**Niobium-doped crystals: calculated substitution energy and distance to the site's neighbours**

The following values of substitution energy and distance to the site's neighbours for 11 niobium-doped crystals are calculated, not measured. The calculations used r2SCAN as implemented in VASP.

| crystal | crystal structure | defect | substitution energy (eV) | mean distance to neighbours (Å) |
|---|---|---|---|---|
| ZrTa4C5 | R-3m | Nb-doped, cell of 40 atoms | 0.955 | 2.28 |
| HfO2 | P4_2/nmc | Nb-doped, cell of 24 atoms | 3.633 | 2.01 |
| ZrHfSn | P-62m | Nb-doped, cell of 27 atoms | 0.399 | 2.82 |
| TiAl | C2/m | Nb-doped, cell of 36 atoms | 0.338 | 2.86 |
| HfTi2CN2 | P3m1 | Nb-doped, cell of 24 atoms | 1.154 | 2.23 |
| Ba2ZrSnO6 | P4/mmm | Nb-doped, cell of 40 atoms | 2.854 | 2.01 |
| CrCo2Si | Heusler | Nb-doped, cell of 32 atoms | -0.447 | 2.46 |
| ZrN | NiAs type | Nb-doped, cell of 36 atoms | 1.359 | 2.26 |
| TaAgS3 | Cmcm | Nb-doped, cell of 30 atoms | -0.020 | 2.57 |
| Mo3B2 | P4/mbm | Nb-doped, cell of 30 atoms | -0.333 | 2.64 |
| ZrTi3O8 | Pm | Nb-doped, cell of 24 atoms | 1.792 | 1.94 |

- Of the crystals listed, Nb-doped TiAl has the largest distance to the site's neighbours (2.86 Å) and Nb-doped ZrTi3O8 the smallest (1.94 Å).
- Crystals with a higher substitution energy generally have a smaller distance to the site's neighbours, though not without exception.
- Nb-doped ZrHfSn does not follow this pattern: its substitution energy is higher than that of Nb-doped CrCo2Si (0.399 eV against -0.447 eV), yet its distance to the site's neighbours is larger (2.82 Å against 2.46 Å).
- Nb-doped TiAl and Nb-doped Mo3B2 also run against the trend: Nb-doped TiAl has the higher substitution energy (0.338 eV against -0.333 eV), yet its distance to the site's neighbours of 2.86 Å is larger than that of Nb-doped Mo3B2 (2.64 Å).
- Splitting the table, the 3 crystals that contain oxygen give a mean distance to the site's neighbours of 1.99 Å, while the others give 2.51 Å.

All defects are taken as neutral. Their energies refer to exchange of atoms with the pure elements.